**Films with (001) faces that contain fluorine: minimum direct gap and electron affinity**

Calculated values (HSE06@PBE, GPAW) of the minimum direct gap and electron affinity for 9 films with (001) faces that contain fluorine follow. The crystal structures were relaxed beforehand with PBEsol.

```
crystal,crystal structure,film,minimum direct gap (eV),electron affinity (eV)
RbF(001),rock salt,16.8 Å,6.9,0.65
KF(001),rock salt,10.6 Å,7.2,0.66
LiF(001),–,"10 Å, Li at the surface",8.8,0.71
RbLiF2(001),C2/c,3.9 Å,7.0,0.86
Mg2Zn3F10(001),–,"8 Å, Mg at the surface",6.9,2.52
NaZnF3(001),Pnma,5.4 Å,6.3,2.85
ZnF2(001),–,"8 Å, Zn at the surface",6.2,3.56
Li2PtF6(001),P4_2/mnm,4.6 Å,4.7,3.65
LiAgF4(001),P2_1/c,12.1 Å,2.7,7.55
```

Where the minimum direct gap is larger, the electron affinity is mostly smaller. LiF(001) goes against this: its minimum direct gap is larger than that of RbF(001) (8.8 eV against 6.9 eV), yet its electron affinity is larger (0.71 eV against 0.65 eV). Of all entries, LiAgF4(001) has the largest electron affinity, at 7.55 eV, and RbF(001) the smallest, at 0.65 eV.